Table of formation energy, density of states near the Fermi level, Fermi velocity and density for crystals of two elements

Listed below are the formation energy, density of states near the Fermi level, Fermi velocity and density of 12 crystals of two elements. All values were calculated with r2SCAN using VASP.

```
crystal             formation energy (eV/atom)  DOS within 0.2 eV of the Fermi level (states/eV per atom)  mean Fermi velocity (×10⁵ m/s)  density (g/cm³)
PdPt (P-3m1)                              0.03                                                      1.870                           3.021             16.4
LaRu2 (P6/mmm)                           -0.03                                                      0.989                           3.489              8.3
NbPt (CsCl type)                         -0.31                                                      1.455                           4.560             14.1
NbRu2 (I4/mmm)                           -0.07                                                      0.763                           4.564             10.8
VPt2 (Immm)                              -0.60                                                      0.648                           4.921             16.9
NbW (Cmme)                               -0.04                                                      0.646                           6.014             13.6
IrRu3 (Imm2)                             -0.04                                                      0.785                           6.020             15.0
BePd (CsCl type)                         -0.58                                                      0.397                           6.252              8.6
LiCd (Fd-3m)                             -0.28                                                      0.315                          10.803              5.3
Al3Ag (Cmmm)                              0.02                                                      0.336                          10.819              4.8
AuPb (NiAs type)                         -0.12                                                      0.325                          12.189             13.1
In3Cu (Cu3Au type)                        0.18                                                      0.440                          12.728              7.8
```

A density of states near the Fermi level of 1.870 states/eV per atom is calculated for PdPt, the highest value in the table. The lowest, 0.315 states/eV per atom, belongs to LiCd. A tendency is seen for the Fermi velocity to be lower in crystals whose density of states near the Fermi level is higher. In3Cu does not follow this tendency. Compared with LiCd, it has the higher density of states near the Fermi level (0.440 states/eV per atom against 0.315 states/eV per atom), but the higher Fermi velocity (12.728 ×10⁵ m/s against 10.803 ×10⁵ m/s). A mean density of states near the Fermi level of 1.324 states/eV per atom is found for the 3 crystals that contain platinum, compared with 0.555 states/eV per atom for the rest.